# A table of effective electron mass and band gap for crystals of three elements

We calculated the effective electron mass and band gap of 15 crystals of three elements with PBE+D3, using SIESTA. The table shows the results. The calculations used crystal structures that had been relaxed beforehand with PBE+D3(BJ).

| crystal | structure | electron mass (mₑ) | band gap (eV) |
|---|---|---|---|
| Ge2AsP | Cm | 0.132 | 0.346 |
| GaIn3Se4 | Cm | 0.074 | 0.358 |
| Ga3InSe4 | P3m1 | 0.093 | 0.590 |
| SnSeS | P3m1 | 0.313 | 0.738 |
| MgSbSe3 | R-3 | 0.498 | 0.856 |
| Ga8Se7S | P3m1 | 0.129 | 0.896 |
| Hg3SeS2 | C2 | 0.536 | 0.928 |
| MgSn3O4 | Cm | 0.386 | 1.128 |
| Ga3InS4 | P3m1 | 0.180 | 1.254 |
| Ga6SeS5 | Cm | 0.173 | 1.373 |
| PbGeO3 | Cmcm | 0.606 | 1.584 |
| CaCdI4 | P2/m | 0.596 | 2.339 |
| AlAgCl4 | C2/m | 0.389 | 3.125 |
| AlB5N6 | P-62m | 0.992 | 3.743 |
| AlH3O3 | P2_1/c | 0.432 | 5.608 |

Crystals with a larger effective electron mass mostly have a larger band gap as well. Compared with Ga6SeS5, MgSbSe3 has a larger effective electron mass (0.498 mₑ against 0.173 mₑ) but a smaller band gap (0.856 eV against 1.373 eV), which runs against the trend. On average, the effective electron mass is 0.130 mₑ for the 5 crystals that contain gallium and 0.488 mₑ for the rest.

PBE+D3 usually gives band gaps that are smaller than the measured values.